For 7 crystals of space group Cmm2 that contain molybdenum, we calculated the lattice parameter b and mean nearest-neighbour distance with EAM as implemented in LAMMPS. The mean atomic mass follows from the formula alone and does not come from the calculations.

| crystal | b (Å) | mean nearest-neighbour distance (Å) | mean atomic mass (u) |
|---|---|---|---|
| TiTa3Mo4 | 4.54 | 2.7627 | 121.8 |
| Ta2W3Mo | 4.53 | 2.7458 | 168.2 |
| TaW2Mo | 4.51 | 2.7420 | 161.1 |
| TaWMo2 | 4.51 | 2.7379 | 139.2 |
| WMo | 4.47 | 2.7359 | 139.9 |
| W3Mo5 | 4.47 | 2.7340 | 128.9 |
| TaW2Mo3 | 4.49 | 2.7337 | 139.4 |

There is a tendency for the mean nearest-neighbour distance to be larger where the lattice parameter b is larger. The tendency does not hold for TaW2Mo3 and WMo. Although TaW2Mo3 has a larger lattice parameter b, 4.49 Å compared with 4.47 Å, its mean nearest-neighbour distance of 2.7337 Å is smaller than the 2.7359 Å of WMo. TiTa3Mo4 shows the largest mean nearest-neighbour distance, 2.7627 Å. At the other end, TaW2Mo3 has the smallest mean nearest-neighbour distance, 2.7337 Å.